Films with (001) faces that contain sulfur: band gap and electron affinity

Calculations with r2SCAN in VASP gave the band gap and electron affinity listed here for 8 films with (001) faces that contain sulfur. The crystal structures were relaxed beforehand with LDA.

| crystal | crystal structure | film | band gap (eV) | electron affinity (eV) |
|---|---|---|---|---|
| SrCa2S3(001) | – | 9 Å, Ca at the surface | 2.92 | 2.336 |
| SrS(001) | rock salt | 14.8 Å | 2.77 | 1.936 |
| Ba2SrS3(001) | – | 9 Å, Ba at the surface | 2.31 | 1.371 |
| SrPb2S3(001) | – | 9 Å, Pb at the surface | 1.41 | 3.178 |
| PbS(001) | rock salt | 14.6 Å | 0.91 | 3.312 |
| FeS2(001) | – | 8 Å, S at the surface | 0.89 | 4.237 |
| Sn2Pb3S5(001) | – | 15 Å, Sn at the surface | 0.73 | 3.862 |
| Fe3Te2S4(001) | – | 8 Å, Te at the surface | 0.38 | 4.211 |

A larger electron affinity is, as a rule, accompanied by a smaller band gap. The tendency does not hold for SrCa2S3(001) and Ba2SrS3(001). Although the electron affinity of SrCa2S3(001), 2.336 eV, is larger than that of Ba2SrS3(001), 1.371 eV, its band gap of 2.92 eV is larger than the 2.31 eV of Ba2SrS3(001). The mean electron affinity is 2.205 eV for the 4 crystals that contain strontium and 3.905 eV for the others.